Table of density of states near the Fermi level, change in volume per atom and distance to the site's neighbours: point defects in crystals that contain molybdenum

Using GPAW, the density of states near the Fermi level, change in volume per atom and distance to the site's neighbours of 13 point defects in crystals that contain molybdenum were calculated with PBE+D3(BJ). The results are set out in the table below.

```
crystal     crystal structure                                              defect  DOS within 0.4 eV of the Fermi level (states/eV per atom)  change in volume (%)  mean distance to neighbours (Å)
Mo2Sn2SeS7               P3m1                                              25% Re                                                      0.247                   0.2                           2.4142
Mo4Te3SeS4               P3m1                                              25% Cl                                                      0.298                   0.9                           2.5537
NbMoSeS3                 P3m1                          Bi-doped, cell of 24 atoms                                                      0.283                   1.1                           3.0408
TaMoSe4                 P-6m2                          As-doped, cell of 24 atoms                                                      0.395                  -1.0                           2.5448
Ta2Mo2SeS7               P3m1                           P-doped, cell of 36 atoms                                                      0.350                   0.0                           2.4424
VMoSe2S2                 P3m1                                              25% Bi                                                      0.316                   4.6                           2.7131
NbMoSe2S2               P-6m2                          Bi-doped, cell of 24 atoms                                                      0.307                   4.3                           2.7801
ReW2MoS8                 Pmm2                          Nb-doped, cell of 24 atoms                                                      0.134                   0.8                           2.4370
TaW2MoS8                 Pmm2                          Ga-doped, cell of 24 atoms                                                      0.243                   2.1                           2.4767
TaMoS4                  P-6m2  6.25% As, −1.2% biaxial strain in the (0001) plane                                                      0.368                   1.0                           2.6545
Mo4Te5Se3                  Pm                                            12.5% In                                                      0.403                   2.6                           2.8975
VMoSe3S                  P3m1     8.33% P, −1% biaxial strain in the (0001) plane                                                      0.466                  -1.3                           2.4027
ReMoSn2S8                Pmm2                          Bi-doped, cell of 24 atoms                                                      0.364                   1.2                           2.7339
```

By and large, change in volume per atom and distance to the site's neighbours rise together in this table, with a larger change in volume per atom usually meaning a larger distance to the site's neighbours. An exception is VMoSe2S2 with 25% Bi: its change in volume per atom is larger than that of Bi-doped NbMoSeS3 (4.6 % against 1.1 %), yet its distance to the site's neighbours is smaller (2.7131 Å against 3.0408 Å). Likewise, Nb-doped ReW2MoS8 and As-doped TaMoSe4 do not follow the pattern. The change in volume per atom of Nb-doped ReW2MoS8 is larger than that of As-doped TaMoSe4 (0.8 % and -1.0 % respectively), whereas its distance to the site's neighbours is smaller (2.4370 Å against 2.5448 Å). The distance to the site's neighbours ranges from 2.4027 Å for VMoSe3S with 8.33% P to 3.0408 Å for Bi-doped NbMoSeS3.